We calculate the band gaps of 11 crystals that contain oxygen with LDA, using Elk, and collect the results in the table below. We take the structures from an earlier relaxation with PBE+D3(BJ). We take the mean atomic mass from the formula, not from the calculations.

```
crystal  structure  band gap (eV)  mean atomic mass (u)
MgH2O2       P-3m1          4.328                    12
HfO2     CdI2 type          4.310                    70
SnO2     CdI2 type          1.633                    50
ZnSnO2        P4mm          1.423                    54
PtO2     CdI2 type          1.214                    76
ZnO      rock salt          0.813                    41
ZnO       P4_2/mnm          0.723                    41
ZnO       P6_3/mmc          0.640                    41
Ca2O          R-3m          0.000                    32
WO2       fluorite          0.000                    72
ZnO         P4/nmm          0.000                    41
```

In this table, mean atomic mass and band gap show no clear relation.